Calculations with PBEsol in Elk 10.4.9 gave the effective hole mass and minimum direct gap of 9 crystals that contain arsenic, which are listed in the table.

| crystal | hole mass (mₑ) | minimum direct gap (eV) |
|---|---|---|
| Al2InAs3 (I-4m2) | 0.156 | 0.98 |
| AlInAsP (Pmm2) | 0.179 | 1.02 |
| KNa2As (Heusler) | 0.185 | 0.53 |
| Al4SbAs3 (P-43m) | 0.197 | 0.64 |
| BAs (zinc blende) | 0.230 | 3.25 |
| LiMgAs (half-Heusler) | 0.275 | 1.63 |
| AlB2AsP2 (I-4m2) | 0.279 | 0.56 |
| Al3AsP2 (Imm2) | 0.308 | 1.45 |
| SrLiAs (P-6m2) | 0.506 | 0.81 |

BAs had the largest minimum direct gap, at 3.25 eV, and KNa2As the smallest, at 0.53 eV. No clear relation between the effective hole mass and the minimum direct gap appeared in this table.